**Minimum optical phonon frequency, density and mean nearest-neighbour distance of crystals of space group Imm2**

The minimum optical phonon frequency, density and mean nearest-neighbour distance shown for these 10 crystals of space group Imm2 come from PBEsol calculations run in Quantum ESPRESSO.

| crystal | min. optical phonon at Γ (cm⁻¹) | density (g/cm³) | mean nearest-neighbour distance (Å) |
|---|---|---|---|
| TiMoN2 | 253.4 | 7.45 | 2.137 |
| P3N5 | 249.2 | 3.62 | 1.669 |
| Al3P2N | 135.1 | 2.64 | 2.066 |
| NaNO2 | 127.5 | 2.17 | 1.562 |
| YScInN3 | 118.5 | 6.34 | 2.282 |
| Al3As2P | 92.4 | 3.29 | 2.400 |
| Al4GaP5 | 90.3 | 2.71 | 2.364 |
| Al2GaAs3 | 81.0 | 4.22 | 2.457 |
| Al2InAsP2 | 76.8 | 3.73 | 2.410 |
| In3As2P | 51.5 | 5.34 | 2.577 |

A higher minimum optical phonon frequency mostly goes with a smaller mean nearest-neighbour distance. One exception is TiMoN2. It has a higher minimum optical phonon frequency than NaNO2, 253.4 cm⁻¹ against 127.5 cm⁻¹, but a larger mean nearest-neighbour distance, 2.137 Å against 1.562 Å. Crystals that contain nitrogen, 5 in number, average 176.7 cm⁻¹ in minimum optical phonon frequency. The remaining ones average 78.4 cm⁻¹.